# Shortest interatomic distance and volume per atom across crystals that contain bromine, computed values

The values in the table are computed ones: the shortest interatomic distance and volume per atom of 7 crystals that contain bromine, from PBE runs in the unnamed plane-wave code. Unlike the other columns, the mean atomic mass needs no calculation. It follows from the formula.

```
crystal                     shortest distance (Å)  volume per atom (Å³)  mean atomic mass (u)
TiBr3 (ReO3 type)                           2.572                 34.03                 71.89
KMnBr3 (cubic perovskite)                   2.682                 30.87                 66.75
Cs2AgBiBr6 (Fm-3m)                          2.854                 37.81                106.21
RbSrBr3 (cubic perovskite)                  2.999                 43.17                 82.56
CsPbBr3 (cubic perovskite)                  3.002                 43.26                115.96
SrBr2 (anatase)                             3.071                 44.15                 82.48
CsBr (zinc blende)                          3.548                 68.74                106.41
```

The volume per atom and the shortest interatomic distance broadly move together here. Where the volume per atom is larger, the shortest interatomic distance is mostly larger too. An example that breaks the trend is TiBr3, which has a larger volume per atom than KMnBr3 (34.03 Å³ and 30.87 Å³) but a shortest interatomic distance that is smaller (2.572 Å and 2.682 Å).